The density of states near the Fermi level, substitution energy and distance to the site's neighbours of point defects in crystals that contain hafnium from calculation

Gathered in the table are 8 point defects in crystals that contain hafnium, together with their density of states near the Fermi level, substitution energy and distance to the site's neighbours as calculated with the unnamed plane-wave code using PBEsol.

```
crystal   crystal structure                      defect  DOS within 0.4 eV of the Fermi level (states/eV per atom)  substitution energy (eV)  mean distance to neighbours (Å)
HfTiSi4                F222  Mo-doped, cell of 36 atoms                                                       0.30                    −0.036                            2.669
HfTiGa4               I-4m2  Si-doped, cell of 24 atoms                                                       0.39                     0.164                            2.830
ZrHfWMo3                R3m  Re-doped, cell of 24 atoms                                                       0.55                    −0.460                            2.653
ZrHf2C2                R-3m  Sc-doped, cell of 35 atoms                                                       0.49                     0.762                            2.371
Hf5N4                  R-3m  Zr-doped, cell of 36 atoms                                                       0.43                    −0.126                            2.278
HfNbC2               P4/mmm   Y-doped, cell of 32 atoms                                                       0.28                     1.862                            2.331
HfPt3              P6_3/mmc   Y-doped, cell of 32 atoms                                                       0.35                     0.319                            2.853
HfN               rock salt  Au-doped, cell of 54 atoms                                                       0.27                     6.366                            2.426
```

On the whole, the substitution energy and the density of states near the Fermi level move in opposite directions: where the substitution energy is higher, the density of states near the Fermi level is usually lower. One pair that goes against it is Sc-doped ZrHf2C2 and Mo-doped HfTiSi4. Although Sc-doped ZrHf2C2 has the higher substitution energy, 0.762 eV compared with −0.036 eV, its density of states near the Fermi level of 0.49 states/eV per atom is higher than the 0.30 states/eV per atom of Mo-doped HfTiSi4. Of the crystals in the table, Re-doped ZrHfWMo3 has the highest density of states near the Fermi level, at 0.55 states/eV per atom, while Au-doped HfN has the lowest, at 0.27 states/eV per atom. The defects are neutral, and their energies refer to atoms exchanged with the pure elements.